Comparing densities of states near the Fermi level in crystals that contain niobium

The table below collects the densities of states near the Fermi level for 10 crystals that contain niobium, computed with WC in Quantum ESPRESSO. Just so it's clear where the structures come from, they had been relaxed with r2SCAN beforehand, not with the method used for these values. As for the mean atomic mass, that's read straight off the formula rather than computed.

| crystal | structure | DOS within 0.2 eV of the Fermi level (states/eV per atom) | mean atomic mass (u) |
|---|---|---|---|
| SrLaNb2O6 | I-42m | 0.366 | 50.83 |
| TaNbCo6 | P-6m2 | 0.966 | 78.43 |
| NbCr2MoN2 | P4mm | 0.421 | 53.48 |
| HfNbWC3 | P3m1 | 0.352 | 81.88 |
| TaNbN2 | P-6m2 | 0.081 | 75.47 |
| Sr2NbPbO6 | P4/mmm | 0.085 | 57.13 |
| MgNbPt2 | P4/mmm | 0.399 | 126.84 |
| ZrTi3NbN5 | I4mm | 0.381 | 39.78 |
| Ta2Nb3As5 | R-3m | 0.795 | 101.52 |
| TaNb3As2P2 | C2 | 0.150 | 83.93 |

Nothing in the table has a density of states near the Fermi level above that of TaNbCo6, 0.966 states/eV per atom, or below that of TaNbN2, 0.081 states/eV per atom. Here the density of states near the Fermi level doesn't say much about the mean atomic mass, and the two don't line up in any clear way.